This page lists the linear thermal expansion coefficient at 300 K and density of 8 crystals of space group P-43m. I calculated all values with PET-OMAD-S in UPET.

| crystal | linear thermal expansion at 300 K (×10⁻⁶/K) | density (g/cm³) |
|---|---|---|
| MgZn3S4 | 6 | 3.615 |
| InB3As4 | 7 | 5.463 |
| Ga4As3N | 5 | 5.539 |
| GaB3As4 | 5 | 5.311 |
| AlIn3P4 | 4 | 4.275 |
| SiC7 | 2 | 3.424 |
| AlB3As4 | 4 | 4.689 |
| Na7LiS4 | 28 | 1.858 |

I looked for a link between density and linear thermal expansion coefficient at 300 K here and did not find a clear one. Of all entries, Na7LiS4 has the largest linear thermal expansion coefficient at 300 K, at 28 ×10⁻⁶/K, and SiC7 has the smallest, at 2 ×10⁻⁶/K. In the series AlB3As4 4 ×10⁻⁶/K, GaB3As4 5 ×10⁻⁶/K, InB3As4 7 ×10⁻⁶/K, only one element changes, moving down its group, and the linear thermal expansion coefficient at 300 K goes up every time.